Point defects in crystals that contain cadmium: gap between filled and empty levels and defect formation energy

Below are 11 point defects in crystals that contain cadmium with their gap between filled and empty levels and defect formation energy. All values come from r2SCAN calculations run in the unnamed plane-wave code.

```json
[
  {"crystal": "CdHg2Te2Se", "crystal structure": "P3m1", "defect": "Te-on-Se antisite, cell of 24 atoms", "gap between filled and empty levels (eV)": 0.00, "defect formation energy (eV)": 0.234},
  {"crystal": "BeCdGe2As4", "crystal structure": "I-4", "defect": "Li interstitial, cell of 33 atoms", "gap between filled and empty levels (eV)": 0.00, "defect formation energy (eV)": -0.016},
  {"crystal": "CdCu2GeSe4", "crystal structure": "I-42m", "defect": "Ge-on-Cu antisite, cell of 32 atoms", "gap between filled and empty levels (eV)": 0.00, "defect formation energy (eV)": 2.317},
  {"crystal": "BeCdSn2As4", "crystal structure": "I-42m", "defect": "Be vacancy, cell of 31 atoms", "gap between filled and empty levels (eV)": 0.00, "defect formation energy (eV)": 2.249},
  {"crystal": "Cd6SnO8", "crystal structure": "Fm-3m", "defect": "O vacancy (5-fold site), cell of 29 atoms", "gap between filled and empty levels (eV)": 0.00, "defect formation energy (eV)": 3.766},
  {"crystal": "ZnCd4Te4Se", "crystal structure": "I-4m2", "defect": "Te-on-Cd antisite (next to 2 Se and 2 Te), cell of 30 atoms", "gap between filled and empty levels (eV)": 0.34, "defect formation energy (eV)": 2.906},
  {"crystal": "Cd5Te2SeS2", "crystal structure": "R3m", "defect": "S vacancy (site 2 of 2), cell of 29 atoms", "gap between filled and empty levels (eV)": 0.62, "defect formation energy (eV)": 2.940},
  {"crystal": "Cd4SeS3", "crystal structure": "P3m1", "defect": "S interstitial, cell of 33 atoms", "gap between filled and empty levels (eV)": 0.89, "defect formation energy (eV)": 1.518},
  {"crystal": "Cd5HgSe5S", "crystal structure": "R3", "defect": "Se vacancy (site 3 of 3), cell of 23 atoms", "gap between filled and empty levels (eV)": 0.90, "defect formation energy (eV)": 2.445},
  {"crystal": "Zn2CdTe2S", "crystal structure": "Cm", "defect": "Te vacancy (next to 1 Cd and 3 Zn), cell of 35 atoms", "gap between filled and empty levels (eV)": 1.50, "defect formation energy (eV)": 3.082},
  {"crystal": "MgZnCdTe3", "crystal structure": "P3m1", "defect": "Zn-on-Cd antisite, cell of 24 atoms", "gap between filled and empty levels (eV)": 1.59, "defect formation energy (eV)": 0.016}
]
```

Crystals that contain zinc (3 of them) average 1.14 eV in gap between filled and empty levels, compared with 0.30 eV for the remaining entries. In this set, the gap between filled and empty levels does not follow the defect formation energy in any clear way. Defect energies are given for neutral defects, with atoms exchanged with the pure elements.